### Crystals that contain boron: density, formation energy and mean nearest-neighbour distance

We run PET-OMat-S calculations in UPET 0.3.1 on 10 crystals that contain boron and collect their density, formation energy and mean nearest-neighbour distance in the table below. We don't compute the mean atomic mass. It follows directly from the chemical formula.

| crystal | density (g/cm³) | mean atomic mass (u) | formation energy (eV/atom) | mean nearest-neighbour distance (Å) |
|---|---|---|---|---|
| B2SbN (P3m1) | 5.4 | 39.35 | 0.7729 | 1.79 |
| Ca3BN3 (P4/mmm) | 2.8 | 24.72 | -1.1357 | 1.91 |
| FeNiB2 (I-4m2) | 7.1 | 34.04 | -0.3067 | 1.96 |
| Al2MoB2 (Imm2) | 4.5 | 34.31 | 0.0404 | 2.03 |
| Ag2B3 (P6_3/mmc) | 7.0 | 49.63 | 0.8256 | 2.09 |
| MoB (I4_1/amd) | 8.5 | 53.38 | -0.4962 | 2.10 |
| AlB6Sb7 (Cm) | 5.6 | 67.44 | 0.3828 | 2.32 |
| AlInBAs3 (Imm2) | 4.8 | 62.90 | -0.0148 | 2.36 |
| Y2In3BAs6 (Cm) | 5.1 | 81.88 | -0.3278 | 2.51 |
| Zr6SiSnB (P-6) | 6.6 | 78.33 | -0.5383 | 2.71 |

- If we compare any two crystals, the one with the higher mean atomic mass most often has the larger mean nearest-neighbour distance as well.
- B2SbN breaks this: its mean atomic mass is 39.35 u against 34.04 u for FeNiB2, so it has the higher mean atomic mass, yet its mean nearest-neighbour distance of 1.79 Å is smaller than the 1.96 Å of FeNiB2.
- Zr6SiSnB has the largest mean nearest-neighbour distance in the table, 2.71 Å, and B2SbN has the smallest, 1.79 Å.